# Mean nearest-neighbour distance and surface energy of films that contain silver

For 13 films that contain silver the mean nearest-neighbour distance and surface energy were computed with EAM, using LAMMPS, and the results are listed below.

```
crystal	crystal structure	film	mean nearest-neighbour distance (Å)	surface energy (J/m²)
Al6Ag(11-20)	R-3	7.5 Å	2.753	1.101
TaAgW3(010)	Cm	4.6 Å	2.706	1.836
Ag2Pd(100)	C2/m	16.9 Å	2.770	1.390
CuAg(001)	P2_1/m	12.0 Å	2.589	1.117
ZrAg(001)	P4/nmm	6.5 Å	2.872	2.197
AlCuAg(11-20)	R3m	5.7 Å	2.592	1.268
AgAuPt2(010)	C2/m	8.4 Å	2.664	1.719
CoCu3Ag(010)	Imm2	3.7 Å	2.536	1.609
Ag3Pd(100)	I4/mmm	6.2 Å	2.787	1.100
Ag2Pd7(11-20)	P-31m	9.6 Å	2.683	1.568
Al5Ag(001)	P2/m	13.9 Å	2.830	0.980
CoCuAg2(010)	C2/m	8.0 Å	2.586	1.284
AlAg(10-10)	R-3m	5.9 Å	2.773	1.113
```

- I could not see any consistent connection between the mean nearest-neighbour distances and the surface energies in this set.
- ZrAg(001) has the highest surface energy, at 2.197 J/m², while Al5Ag(001) has the lowest, at 0.980 J/m².
- The 4 crystals that contain aluminium have a mean surface energy of 1.115 J/m², while the rest average 1.536 J/m².